# C-axis Drude plasma energy, c-axis product of resistivity and mean free path and Fermi velocity of crystals of space group R-3m

Using SIESTA 5.4.2, the c-axis Drude plasma energy, c-axis product of resistivity and mean free path and Fermi velocity were calculated at the PBE level for 7 crystals of space group R-3m, and the values are summarised in the following table. The geometries were taken from earlier relaxations performed with PBEsol.

```json
[
  {"crystal": "Y2C", "c-axis Drude plasma energy (eV)": 1.8, "c-axis product of resistivity and mean free path (×10⁻¹⁶ Ω m²)": 33.202, "mean Fermi velocity (×10⁵ m/s)": 2.3},
  {"crystal": "CaSi2", "c-axis Drude plasma energy (eV)": 2.9, "c-axis product of resistivity and mean free path (×10⁻¹⁶ Ω m²)": 36.355, "mean Fermi velocity (×10⁵ m/s)": 4.1},
  {"crystal": "Ti2C", "c-axis Drude plasma energy (eV)": 2.9, "c-axis product of resistivity and mean free path (×10⁻¹⁶ Ω m²)": 19.724, "mean Fermi velocity (×10⁵ m/s)": 3.0},
  {"crystal": "AlCu2Pt", "c-axis Drude plasma energy (eV)": 4.4, "c-axis product of resistivity and mean free path (×10⁻¹⁶ Ω m²)": 19.032, "mean Fermi velocity (×10⁵ m/s)": 6.4},
  {"crystal": "AlNiCu2", "c-axis Drude plasma energy (eV)": 4.6, "c-axis product of resistivity and mean free path (×10⁻¹⁶ Ω m²)": 12.653, "mean Fermi velocity (×10⁵ m/s)": 4.2},
  {"crystal": "NiRu", "c-axis Drude plasma energy (eV)": 6.7, "c-axis product of resistivity and mean free path (×10⁻¹⁶ Ω m²)": 4.918, "mean Fermi velocity (×10⁵ m/s)": 3.7},
  {"crystal": "IrRu", "c-axis Drude plasma energy (eV)": 9.6, "c-axis product of resistivity and mean free path (×10⁻¹⁶ Ω m²)": 4.279, "mean Fermi velocity (×10⁵ m/s)": 7.1}
]
```

The c-axis Drude plasma energy broadly decreases as the c-axis product of resistivity and mean free path increases across the table. This tendency is not without exceptions. CaSi2 has a larger c-axis product of resistivity and mean free path than Y2C (36.355 ×10⁻¹⁶ Ω m² against 33.202 ×10⁻¹⁶ Ω m²), yet its c-axis Drude plasma energy is higher (2.9 eV against 1.8 eV). Of the crystals considered, CaSi2 has the largest c-axis product of resistivity and mean free path, at 36.355 ×10⁻¹⁶ Ω m², whereas IrRu, at 4.279 ×10⁻¹⁶ Ω m², has the smallest.